For this part of the work we calculated the formation energies of 17 crystals that contain tungsten, using rev-vdW-DF2 as implemented in Quantum ESPRESSO 7.5, and the results are collected in the table below. The mean atomic mass in the table is not a result of the calculations but follows directly from the formula.

```
crystal            formation energy (eV/atom)  mean atomic mass (u)
W4Mo (R-3m)                           -0.0032                166.26
W2Te3Se (Imm2)                        -0.1349                138.24
WMoTe4 (P3m1)                         -0.1205                131.70
ReWTe3S (P3m1)                        -0.0103                130.82
Ti2W2Te7Se (P3m1)                     -0.3416                119.63
WSe3 (P-42_1m)                         0.2699                105.19
WSnSe4 (Pmn2_1)                       -0.2816                103.07
Au2WS4 (C2/m)                         -0.1757                100.86
WMoSe4 (Cc)                           -0.6406                 99.28
WSeS (Pm)                             -0.7716                 98.29
TaWSe2S2 (P-6m2)                      -0.8819                 97.81
ZrWMo2Se8 (Pmm2)                      -0.7228                 91.56
Zr2TiWSe8 (P2/m)                      -1.0053                 87.16
TiAlW (P-6m2)                         -0.0575                 86.23
ZrWSe2S2 (P3m1)                       -0.9619                 82.85
Ti3WSe7S (P3m1)                       -0.9369                 76.02
NbWS4 (Cm)                            -1.0850                 67.50
```

Among these crystals, WSe3 has the highest formation energy, at 0.2699 eV/atom, while NbWS4 has the lowest, at -1.0850 eV/atom. In most cases, the crystals whose formation energy is higher are also those whose mean atomic mass is higher. Against this trend, TiAlW combines a higher formation energy than Ti2W2Te7Se (-0.0575 eV/atom versus -0.3416 eV/atom) with a mean atomic mass that is lower (86.23 u versus 119.63 u). Taking the mean formation energy separately, we obtain -0.8967 eV/atom for the 3 crystals that contain zirconium and -0.3694 eV/atom for all others.